# Films with (010) faces: minimum direct gap, surface energy and ionisation energy

Given below: minimum direct gap, surface energy and ionisation energy of 12 films with (010) faces. All values were calculated with r2SCAN, using VASP 6.6.1.

| crystal | crystal structure | film | minimum direct gap (eV) | surface energy (J/m²) | ionisation energy (eV) |
|---|---|---|---|---|---|
| InI(010) | Cmcm | 6.2 Å | 2.6 | 0.096 | 5.0 |
| Al2InSb3(010) | Imm2 | 6.7 Å | 0.8 | 0.652 | 5.0 |
| AlBN2(010) | Pmc2_1 | 10.1 Å | 2.6 | 3.064 | 5.4 |
| SiO2(010) | Cc | 8.7 Å | 2.4 | 1.952 | 6.7 |
| TiGeO4(010) | Cmmm | 13.0 Å | 1.8 | 1.073 | 8.1 |
| ZrO2(010) | P2_1/c | 5.2 Å | 2.7 | 2.548 | 4.0 |
| CaCl2(010) | Pnnm | 12.8 Å | 6.0 | 0.324 | 8.1 |
| Al4SbAs3(010) | Cm | 6.2 Å | 0.5 | 0.812 | 5.5 |
| Al4GaAs5(010) | Cm | 8.0 Å | 1.8 | 0.823 | 5.6 |
| Lu2Se3(010) | Immm | 5.5 Å | 2.4 | 0.405 | 6.0 |
| HfTiSe4(010) | P2_1/m | 7.7 Å | 1.1 | 0.434 | 6.2 |
| Ba3P4(010) | Fdd2 | 4.6 Å | 1.3 | 0.519 | 2.8 |

There is no clear relation between the surface energy and the ionisation energy of these crystals. Of all entries, AlBN2(010) has the highest surface energy and InI(010) the lowest: 3.064 J/m² and 0.096 J/m².